Calculated outward shift of the neighbours, maximum shift of a host atom and defect formation energy for selenium vacancies

For 11 selenium vacancies, the table gives outward shift of the neighbours, maximum shift of a host atom and defect formation energy. Everything in it was computed with PET-OMat-S in UPET.

```
crystal    crystal structure                                       defect  mean outward shift of neighbours (Å)  max. shift of a host atom (Å)  defect formation energy (eV)
Sn2TeSe                 R-3m                 Se vacancy, cell of 27 atoms                                 -0.08                          0.165                           1.9
Ti3Se4                P6_3/m   Se vacancy (6-fold site), cell of 27 atoms                                  0.04                          0.081                           1.5
ZnCdSeS                 P3m1  Se vacancy (next to 4 Cd), cell of 31 atoms                                 -0.22                          0.728                           2.1
Cd3SeS2                 P31m                 Se vacancy, cell of 35 atoms                                 -0.27                          0.585                           2.6
TaCu3Se4               P-43m                 Se vacancy, cell of 31 atoms                                 -0.55                          0.777                           3.7
ZnCd3Se3S                R3m                 Se vacancy, cell of 31 atoms                                 -0.26                          0.651                           2.5
CdSnTeSe                 R3m                 Se vacancy, cell of 27 atoms                                 -0.14                          0.582                           2.0
Al2SeS                     –          Se vacancy, sheet, cell of 35 atoms                                 -0.27                          0.323                           2.9
Cd2TeSe                  R3m                 Se vacancy, cell of 27 atoms                                 -0.13                          1.234                           2.6
SnSe2                  Fd-3m                 Se vacancy, cell of 23 atoms                                  0.14                          0.414                           0.5
Ga2FeSe4               P-42m                 Se vacancy, cell of 27 atoms                                 -0.54                          0.606                           2.6
```

As a rule, a higher defect formation energy goes along with a smaller outward shift of the neighbours in this table, though it doesn't hold for every pair. A case that breaks the pattern is the Se vacancy in Cd2TeSe. Its defect formation energy is higher than that of the Se vacancy in ZnCdSeS (2.6 eV vs. 2.1 eV), and still its outward shift of the neighbours is larger, -0.13 Å against -0.22 Å for the Se vacancy in ZnCdSeS. The Se vacancy in TaCu3Se4 has the highest defect formation energy in the table (3.7 eV), and the Se vacancy in SnSe2 has the lowest defect formation energy (0.5 eV). The defects are neutral, and their energies refer to atoms exchanged with the pure elements.